**Electronic permittivity, birefringence and band gap for a set of crystals of space group P4mm**

For 8 crystals of space group P4mm, the electronic permittivity, birefringence and band gap below were calculated with LDA in VASP.

| crystal | electronic relative permittivity | birefringence, extraordinary less ordinary index | band gap (eV) |
|---|---|---|---|
| SnPbO3 | 5.844 | -0.0828 | 1.4 |
| Ba2HfTiO6 | 5.320 | -0.0680 | 2.5 |
| MgTiO3 | 4.379 | -0.0576 | 2.8 |
| SrTiO3 | 6.386 | -0.0012 | 1.8 |
| KNbO3 | 5.993 | -0.1403 | 1.5 |
| Sr2HfTiO6 | 5.012 | -0.0649 | 2.5 |
| ZrTiGe2O6 | 6.521 | -0.0768 | 1.4 |
| CaTiO3 | 5.679 | -0.1202 | 2.1 |

As a tendency, the band gap is smaller where the electronic permittivity is higher. SrTiO3 and SnPbO3 go against it. Although the electronic permittivity of SrTiO3 (6.386) is higher than that of SnPbO3 (5.844), its band gap (1.8 eV) is larger than the 1.4 eV of SnPbO3. Band gaps from LDA usually fall below measured ones.